The values in the table were not taken from experiment but calculated with HSE06 in the unnamed code: they gave the change in volume per atom, gap between filled and empty levels and distance to the site's neighbours of 13 point defects in crystals that contain tin.

```
crystal	crystal structure	defect	change in volume (%)	gap between filled and empty levels (eV)	mean distance to neighbours (Å)
SiSn6O8	F-43m	16.7% Ge	-2.15	2.4	1.87
Sr2SnO4	Cmce	V-doped, cell of 28 atoms	-2.55	3.2	1.94
Sr4SnO6	R-3c	Ge-doped, cell of 44 atoms	-1.49	4.6	1.96
Ca2SnO4	Pbam	Au-doped, cell of 28 atoms	0.12	1.6	2.14
Ba2SnO4	I4/mmm	P-doped, cell of 35 atoms	5.13	1.4	2.41
SnS2	Fd-3m	Ge-doped, cell of 48 atoms	-1.09	2.0	2.43
BaSnO3	cubic perovskite	16.7% S	12.32	1.3	2.46
ZnSnO3	R-3	Se-doped, cell of 40 atoms	2.30	1.5	2.49
Cu2ZnSnSe4	I-42m	6.25% Ge	0.22	0.0	2.52
ZnAg2SnS4	I-42m	Se-doped, cell of 32 atoms	0.84	1.3	2.59
MgAg2SnTe4	I-42m	Zn-doped, cell of 40 atoms	-0.83	0.8	2.71
Sn3Pb3Se5S	P3m1	Sb-doped, cell of 48 atoms	1.41	0.0	2.92
Sn3PbTe4	Cmmm	Sb-doped, cell of 32 atoms	-1.22	0.0	3.10
```

The table showed a tendency for the distance to the site's neighbours to be smaller in crystals whose gap between filled and empty levels was larger. This did not hold for Ge-doped Sr4SnO6 and SiSn6O8 with 16.7% Ge. Although the gap between filled and empty levels was larger for Ge-doped Sr4SnO6 (4.6 eV) than for SiSn6O8 with 16.7% Ge (2.4 eV), the distance to the site's neighbours of Ge-doped Sr4SnO6 (1.96 Å) was larger than that of SiSn6O8 with 16.7% Ge (1.87 Å).